# Crystals that contain silver: Drude plasma energy, volume per atom, product of resistivity and mean free path and Fermi velocity

For 7 crystals that contain silver, the Drude plasma energy, volume per atom, product of resistivity and mean free path and Fermi velocity were calculated with r2SCAN in the unnamed plane-wave code and are given below.

\begin{tabular}{lrrrrr}
\hline
crystal & structure & Drude plasma energy (eV) & volume per atom (Å³) & resistivity × mean free path (×10⁻¹⁶ Ω m²) & mean Fermi velocity (×10⁵ m/s) \\
\hline
AgPd2Sn & P-6m2 & 5.805 & 19.488 & 13.05 & 7.14 \\
InAg2Sn & P4/mmm & 8.489 & 21.064 & 9.49 & 11.92 \\
Ag2Pt & CdI2 type & 7.140 & 16.318 & 9.48 & 9.37 \\
AgSb & WC type & 8.281 & 23.110 & 9.02 & 11.60 \\
Ag3Ir & P-6m2 & 7.115 & 16.229 & 8.76 & 5.14 \\
AgPt2Ru & P3m1 & 5.315 & 15.325 & 7.76 & 3.29 \\
AgIr2W & P4/mmm & 7.157 & 15.389 & 6.54 & 5.53 \\
\hline
\end{tabular}

A higher Fermi velocity mostly goes with a larger volume per atom. Compare InAg2Sn and AgSb: Fermi velocity 11.92 ×10⁵ m/s and 11.60 ×10⁵ m/s, volume per atom 21.064 Å³ and 23.110 Å³. Despite the higher Fermi velocity, InAg2Sn has the smaller volume per atom.